**Crystals that contain nitrogen and their band gaps**

The band gaps were calculated for 9 crystals that contain nitrogen. The method is TASK. The program is GPAW 26.7.0. Relaxation of the structures was done earlier, with PBEsol. The column for mean atomic mass follows directly from each formula.

```
crystal,band gap (eV),mean atomic mass (u)
Li3N (P6/mmm),1.9,8.7
Si3N4 (P6_3/m),6.0,20.0
AlN (zinc blende),4.6,20.5
ScN (P6_3/mmc),1.2,29.5
YScAlN3 (Imm2),1.4,33.8
Ge3N4 (P6_3/m),3.4,39.1
YScN2 (C2/m),0.9,40.5
SrZn2N2 (P-3m1),1.6,49.3
NbN (I4_1md),0.6,53.5
```

- The mean atomic mass and the band gap tend to move in opposite directions. A higher mean atomic mass mostly goes with a smaller band gap.
- AlN is an exception. Its mean atomic mass is higher than that of Li3N (20.5 u against 8.7 u). But its band gap is larger: 4.6 eV against 1.9 eV.
- The band gap ranges from 0.6 eV for NbN to 6.0 eV for Si3N4.
- Mean band gap of the 3 crystals that contain scandium: 1.2 eV. Mean band gap of the others: 3.0 eV.